## Calculated maximum shift of a host atom and gap between filled and empty levels of point defects in crystals that contain magnesium

The table lists the maximum shift of a host atom and gap between filled and empty levels of 8 point defects in crystals that contain magnesium, calculated with PBE in VASP 6.6.1.

| crystal | crystal structure | defect | max. shift of a host atom (Å) | gap between filled and empty levels (eV) |
|---|---|---|---|---|
| MgZnGe2O6 | R3 | Mg-on-Ge antisite (site 2 of 2), cell of 40 atoms | 0.3 | 0.026 |
| MgMnF4 | Cmmm | Mg-on-Mn antisite, cell of 24 atoms | 0.1 | 2.563 |
| MgMn3F8 | Immm | O interstitial, cell of 25 atoms | 1.5 | 0.081 |
| Mg2ZnS3 | Immm | Zn-on-S antisite (site 2 of 2), cell of 30 atoms | 0.4 | 0.060 |
| MgZn2SeS2 | P3m1 | Mg interstitial, cell of 25 atoms | 2.7 | 0.290 |
| MgZnH4O4 | – | O vacancy (2-fold site), sheet, cell of 19 atoms | 1.0 | 2.482 |
| CaMgAsBr | Pmm2 | As vacancy, cell of 31 atoms | 0.4 | 0.194 |
| MgZnSe2 | P3m1 | Mg interstitial, cell of 37 atoms | 0.2 | 0.000 |

Among the listed crystals, the maximum shift of a host atom is largest for the Mg interstitial in MgZn2SeS2 (2.7 Å) and smallest for the Mg-on-Mn antisite in MgMnF4 (0.1 Å). Sorting the crystals by gap between filled and empty levels does not produce any clear ordering in maximum shift of a host atom.